**Computed volume per atom and density for a set of crystals of space group Cmmm that contain carbon**

For 9 crystals of space group Cmmm that contain carbon we collect here the volume per atom and density, obtained from calculations with PBE in VASP 6.6.1. It should be kept in mind that the mean atomic mass follows from the formula alone and is not a computed result.

```
crystal    volume per atom (Å³)  mean atomic mass (u)  density (g/cm³)
Ta5MoC6                  11.109                    89           13.363
TiTa5C6                  11.080                    85           12.797
Hf2TaNbC4                11.832                    85           11.909
Ti2Ta2CN                 13.305                    81           10.060
TaV3C4                    9.620                    48            8.238
NbV3C4                    9.604                    37            6.349
Ti8CN7                    9.660                    31            5.296
Si3CO8                    7.767                    19            3.995
SiCO4                     8.260                    17            3.488
```

The volume per atom and the mean atomic mass broadly go together: where the volume per atom is larger, the mean atomic mass is usually higher as well. The tendency breaks down for Ti2Ta2CN and Ta5MoC6: Ti2Ta2CN has the larger volume per atom of the two (13.305 Å³ against 11.109 Å³), yet its mean atomic mass (81 u) is lower than that of Ta5MoC6 (89 u). The 5 crystals that contain tantalum have a mean volume per atom of 11.389 Å³, the others one of 8.823 Å³. In this set, no crystal exceeds Ti2Ta2CN in volume per atom (13.305 Å³), and none falls below Si3CO8 (7.767 Å³).